### Data brief: distance to the site's neighbours and change in volume per atom of point defects in crystals that contain silver

The table lists distance to the site's neighbours and change in volume per atom for 9 point defects in crystals that contain silver. All values were calculated with PET-OMat-S in UPET 0.3.1.

| crystal | crystal structure | defect | mean distance to neighbours (Å) | change in volume (%) |
|---|---|---|---|---|
| Al5CuAg4 | P-6m2 | 25% Cd | 3.05 | 4.5 |
| InAgSe2 | I-42d | As-doped, cell of 40 atoms | 2.59 | -0.1 |
| InAgPCl | Cm | 25% Mg, +4.5% biaxial strain in the (10-10) plane | 2.53 | -2.6 |
| AgGaS2 | I-42d | 25% Zn | 2.42 | -0.3 |
| CaAgPO4 | Cmcm | Cd-doped, cell of 28 atoms | 2.41 | 0.2 |
| Li5AgCl6 | P-3m1 | S-doped, cell of 48 atoms | 2.38 | 1.5 |
| Ag2PbO2 | C2/c | 12.5% N | 2.19 | -0.3 |
| La3AgSiS7 | P6_3 | 7.14% P | 2.18 | 0.3 |
| AgHF2 | R-3m | S-doped, cell of 32 atoms | 1.69 | 2.6 |

In this set, the distance to the site's neighbours does not follow the change in volume per atom in any clear way. At the top of the change in volume per atom range is Al5CuAg4 with 25% Cd, with 4.5 %. At the bottom is InAgPCl with 25% Mg, with -2.6 %.